Listed here are 11 crystals that contain nitrogen together with their volume per atom, formation energy and density, each value having been calculated at the PET-MAD-S 1.6 level in UPET.

```
crystal            volume per atom (Å³)  formation energy (eV/atom)  density (g/cm³)
ZrZnN2 (Ima2)                     17.83                       -0.71             4.30
Al2GaSb2N (P3m1)                  22.43                        0.00             4.70
SiGe5N8 (I-4)                     10.93                       -0.31             5.46
ZrSi3GeSnN8 (R3m)                 10.25                       -0.67             5.54
Ti2InN (P6_3/mmc)                 14.41                       -1.25             6.47
In2SbN (Pmn2_1)                   23.08                        0.04             6.57
InN (wurtzite)                    15.54                       -0.13             6.88
Tl3S3N (R3m)                      24.46                        0.01             7.02
HfNbN2 (P-6m2)                    11.05                       -1.65            11.24
Hf2TiTaN4 (I-4m2)                 10.89                       -1.71            12.23
Hf3MoN4 (Cmmm)                    11.23                       -1.53            12.71
```

A larger volume per atom is usually accompanied by a higher formation energy in this table. Not every crystal fits. Ti2InN has a larger volume per atom than SiGe5N8 (14.41 Å³ against 10.93 Å³), but a lower formation energy (-1.25 eV/atom against -0.31 eV/atom). HfNbN2 and ZrSi3GeSnN8 also run against the tendency: the volume per atom is larger for HfNbN2, at 11.05 Å³ compared with 10.25 Å³, while the formation energy of HfNbN2, -1.65 eV/atom, is lower than that of ZrSi3GeSnN8, -0.67 eV/atom. Those 3 crystals in the table that contain hafnium average -1.63 eV/atom in formation energy, while the others average -0.38 eV/atom. With volumes per atom of 10.93 Å³ and 11.05 Å³, SiGe5N8 and HfNbN2 are almost alike in this respect, whereas their formation energies, -0.31 eV/atom and -1.65 eV/atom, are clearly apart.